Calculated band gaps for crystals with the zinc-blende structure that contain nitrogen

This table holds calculated band gaps for 6 crystals with the zinc-blende structure that contain nitrogen. The method is r2SCAN, and the program is GPAW. The geometries come from an earlier relaxation with PBEsol, not from the method used for the values. Mean atomic mass comes straight from the formula, not from the calculations.

| crystal | mean atomic mass (u) | band gap (eV) |
|---|---|---|
| InN | 64.41 | 0.000 |
| NbN | 53.46 | 0.000 |
| BN | 12.41 | 5.008 |
| AlN | 20.49 | 3.982 |
| GaN | 41.87 | 2.348 |
| FeN | 34.93 | 0.000 |

In BN 5.008 eV, AlN 3.982 eV, GaN 2.348 eV, InN 0.000 eV, one element moves down its group and the band gap decreases step by step. Crystals with a larger band gap mostly have a lower mean atomic mass. FeN and GaN are one counterexample. The band gap of GaN (2.348 eV) is larger than that of FeN (0.000 eV), but the mean atomic mass of GaN (41.87 u) is higher than that of FeN (34.93 u).